Calculated ionisation energy and electron affinity are given for 15 sheets that contain lead. The calculations used LDA and were run in SIESTA.

| crystal | form | ionisation energy (eV) | electron affinity (eV) |
|---|---|---|---|
| PbO | single layer | 4.7 | 2.071 |
| CdPb5O6 | single layer | 4.5 | 2.093 |
| SnPb2O3 | single layer | 4.5 | 2.155 |
| PbSeO3 | 2 layers | 6.0 | 3.034 |
| PbSe | 3 layers | 4.6 | 3.675 |
| PbI2 | 2 layers | 6.3 | 3.955 |
| PbClF | single layer | 7.3 | 3.981 |
| PbBrF | single layer | 7.2 | 4.316 |
| PbCl2 | single layer | 7.3 | 4.409 |
| PbBi2Te4 | single layer | 5.5 | 4.487 |
| Sc2Pb2S5 | single layer | 6.3 | 5.865 |
| Zn3Si2PbCl18 | single layer | 7.7 | 6.425 |
| Zn3SiPb2Cl18 | single layer | 7.8 | 6.485 |
| ZnPbCl6 | single layer | 8.0 | 6.492 |
| PbF4 | 3 layers | 10.8 | 9.122 |

The 3 crystals that contain fluorine have a mean ionisation energy of 8.4 eV. For the others the mean is 6.1 eV. The electron affinity and the ionisation energy broadly rise together: a larger electron affinity usually comes with a higher ionisation energy. PbBi2Te4 and PbClF do not follow this tendency. PbBi2Te4 has the larger electron affinity (4.487 eV against 3.981 eV), but its ionisation energy (5.5 eV) is lower than that of PbClF (7.3 eV). A further exception is SnPb2O3. Its electron affinity is larger than that of PbO (2.155 eV against 2.071 eV), yet its ionisation energy is lower (4.5 eV against 4.7 eV).